**Crystals that contain germanium: minimum direct gap, elastic constant C11, elastic constant C13 and minimum optical phonon frequency**

What follows are the calculated minimum direct gap, elastic constant C11, elastic constant C13 and minimum optical phonon frequency of 14 crystals that contain germanium. The method was PBEsol, and the program was VASP 6.6.1.

```
crystal	structure	minimum direct gap (eV)	C11 (GPa)	C13 (GPa)	min. optical phonon at Γ (cm⁻¹)
GeCO4	I-4	5.2	119.02	53.5	196.70
ZrHfGe2O8	I-4m2	4.2	370.59	142.7	97.58
ZrGe2O6	P-31m	3.7	399.30	153.4	173.43
Mg2GeO4	P-3m1	3.4	173.54	61.9	121.96
LiGeBS4	I-4	2.9	73.80	38.7	113.61
ZnCdGe2O6	R3	2.0	322.46	82.4	109.35
GeSnS4	I-4	2.0	31.14	19.2	76.73
CaGeBH	P3m1	1.7	217.11	34.2	197.72
SiGeSn2O8	I-4	1.6	363.70	132.6	97.80
Ge2PbC3	P3m1	0.7	297.60	56.1	79.40
Si7Ge	P-4m2	0.6	179.54	60.0	101.41
Si5Ge	I-4m2	0.5	177.89	59.1	108.32
Ru4Si3Ge	R3	0.3	380.64	131.3	149.18
BaGaGeH	P3m1	0.2	123.04	27.2	104.66
```

As a rule, the elastic constant C11 is higher where the elastic constant C13 is higher. The tendency does not hold for Mg2GeO4 and CaGeBH. Of the two, Mg2GeO4 has the higher elastic constant C13, at 61.9 GPa compared with 34.2 GPa. But its elastic constant C11 of 173.54 GPa is lower than the 217.11 GPa of CaGeBH. At the top of the elastic constant C11 scale sits ZrGe2O6, with 399.30 GPa. At the bottom sits GeSnS4, with 31.14 GPa.